## Change in volume per atom and distance to the site's neighbours of aluminium-doped crystals

The numbers below are calculated, not measured. They give change in volume per atom and distance to the site's neighbours for 11 aluminium-doped crystals, from PET-OMat-S runs in UPET.

```
crystal     crystal structure                                                                defect  change in volume (%)  mean distance to neighbours (Å)
CdTe              zinc blende                                            Al-doped, cell of 32 atoms                -0.605                           2.6877
RuSi                CsCl type                                            Al-doped, cell of 32 atoms                 0.117                           2.5780
Cu                        hcp  Al-doped, +1.5% biaxial strain in the (0001) plane, cell of 36 atoms                 0.310                           2.5709
TiCo2Sn               Heusler                                            Al-doped, cell of 32 atoms                -1.417                           2.5520
FeNi                   P4/mmm                                            Al-doped, cell of 32 atoms                 0.486                           2.5338
SiGe3                     R3m                                            Al-doped, cell of 28 atoms                 0.818                           2.4886
SiGe                     P3m1                                            Al-doped, cell of 48 atoms                 0.482                           2.4742
CdGeAs2                 I-42d                                            Al-doped, cell of 40 atoms                -0.329                           2.4724
Si                      I-43m                                            Al-doped, cell of 46 atoms                 0.699                           2.4553
Mg2SiGeN4                  Pc                                            Al-doped, cell of 32 atoms                 1.705                           1.8813
Mg3ZnSn2O8               R-3m                                            Al-doped, cell of 28 atoms                -2.992                           1.8387
```

I looked for a relation between change in volume per atom and distance to the site's neighbours. In this table there isn't a clear one. Of all these crystals, Al-doped CdTe has the largest distance to the site's neighbours and Al-doped Mg3ZnSn2O8 the smallest. The values are 2.6877 Å and 1.8387 Å.